# Computed values for crystals of space group Pm: maximum zone-centre phonon frequency without LO shift, bulk modulus and shear modulus

Here we turn to 13 crystals of space group Pm, whose maximum zone-centre phonon frequency without LO shift, bulk modulus and shear modulus were calculated with PET-OMat-S. All calculations were made in UPET, and the table below sets out the results.

```
crystal,"max. phonon at Γ, no LO shift (cm⁻¹)",bulk modulus (GPa),shear modulus (GPa)
Co10NiPt5,255,165,80.3
MnAl5Co2CuPt,379,135,56.7
YAlIn2N4,640,126,51.2
TaNb3N4,586,210,51.1
YScAl2N4,699,141,50.8
Ni2Pd2Si3Sn,363,132,46.2
Pd3PtGe4,229,126,45.9
Co2Pt2SiSn3,278,127,45.5
Ti4Pt3RuSi8,436,134,42.7
ScNbNi2,242,139,37.0
AlIn7Sb2As6,314,46,24.0
Mg3Zn2Cd3Te8,262,36,14.0
Y4AlGaSb6,302,25,10.8
```

As a broad tendency, the crystals with the higher bulk modulus are also those with the higher shear modulus, but the tendency admits exceptions. One departure from the rule is found in ScNbNi2, whose bulk modulus of 139 GPa is higher than the 126 GPa of YAlIn2N4, while its shear modulus of 37.0 GPa is lower than the 51.2 GPa of YAlIn2N4. Of all the crystals in the table, Co10NiPt5 has the highest shear modulus, 80.3 GPa, and Y4AlGaSb6 the lowest, 10.8 GPa.